## Crystals that contain titanium, band gap, density, volume per atom and effective hole mass

Here are calculated band gap, density, volume per atom and effective hole mass for 14 crystals that contain titanium. The calculations were done with AM05 in SIESTA.

```
crystal	band gap (eV)	density (g/cm³)	volume per atom (Å³)	hole mass (mₑ)
Li2TiMoO6 (R3)	3.114	3.98	10.6	1.96
TiO2 (C2/m)	2.764	3.72	11.9	3.66
KLaZrTiO6 (I-4)	2.605	5.39	12.7	1.24
Ba2ZrTiO6 (Fm-3m)	2.295	6.23	13.6	1.15
BaSrZrTiO6 (Pm)	2.241	5.72	13.3	1.32
CaTiO3 (Amm2)	2.165	3.93	11.5	1.25
BaTiO3 (Amm2)	2.138	6.01	12.9	1.17
TiO2 (rutile)	1.815	4.25	10.4	2.72
PbTiO3 (P4mm)	1.728	8.04	12.5	0.46
TiGeO4 (P-42_1m)	1.319	5.07	10.1	1.62
Ti2SN2 (Cmc2_1)	1.312	2.92	17.7	1.40
NaTiAgO3 (C2/c)	1.066	4.67	13.4	1.90
TiPbSeO2 (P4mm)	1.038	6.86	17.7	0.56
TiNiGe (half-Heusler)	0.694	6.83	14.5	0.88
```

As a rule, the higher the density, the smaller the effective hole mass, although the trend is not strict. One exception is TiO2 (rutile): its density is higher than that of Ti2SN2 (4.25 g/cm³ against 2.92 g/cm³), yet its effective hole mass is larger (2.72 mₑ against 1.40 mₑ). Effective hole mass ranges from 0.46 mₑ for PbTiO3 up to 3.66 mₑ for TiO2 (C2/m).